The table lists the maximum gap near the Fermi level, outward shift of the neighbours and maximum shift of a host atom of 13 fluorine vacancies. All values were calculated with r2SCAN in VASP.

| crystal | crystal structure | defect | max. gap near the Fermi level (eV) | mean outward shift of neighbours (Å) | max. shift of a host atom (Å) |
|---|---|---|---|---|---|
| RbNaF2 | R-3m | F vacancy, cell of 27 atoms | 5.2 | 0.1 | 0.13 |
| ScF3 | ReO3 type | F vacancy, cell of 31 atoms | 5.5 | 0.0 | 0.06 |
| SrBiS2F | – | F vacancy, sheet, cell of 19 atoms | 1.4 | 0.2 | 0.41 |
| BaCdPF | P4/nmm | F vacancy, cell of 31 atoms | 1.1 | 0.1 | 0.11 |
| KMgF3 | cubic perovskite | F vacancy, cell of 39 atoms | 5.6 | 0.0 | 0.03 |
| RbCdF3 | cubic perovskite | F vacancy, cell of 39 atoms | 2.7 | -0.2 | 0.15 |
| Cs2SiF6 | Fm-3m | F vacancy, cell of 35 atoms | 5.0 | 0.0 | 0.04 |
| BaSr3F8 | Pm-3m | F vacancy, cell of 23 atoms | 5.5 | 0.0 | 0.03 |
| K2GeF6 | P-3m1 | F vacancy, cell of 26 atoms | 3.6 | -0.1 | 0.17 |
| K2NaAlF6 | Fm-3m | F vacancy, cell of 39 atoms | 5.5 | 0.0 | 0.04 |
| H4NF | P6_3mc | F vacancy, cell of 35 atoms | 5.2 | 0.0 | 0.04 |
| AlF3 | R-3c | F vacancy, cell of 31 atoms | 5.4 | 0.0 | 0.07 |
| NaAuF4 | I4/mcm | F vacancy, cell of 23 atoms | 1.8 | 0.0 | 0.20 |

Crystals with a larger maximum gap near the Fermi level mostly have a smaller maximum shift of a host atom. The F vacancy in K2GeF6 and the F vacancy in BaCdPF form an exception. The F vacancy in K2GeF6 has the larger maximum gap near the Fermi level of the two, with 3.6 eV against 1.1 eV. Its maximum shift of a host atom, however, is larger, with 0.17 Å against 0.11 Å. The F vacancy in KMgF3 has the largest maximum gap near the Fermi level in the table, at 5.6 eV. The F vacancy in BaCdPF has the smallest, at 1.1 eV.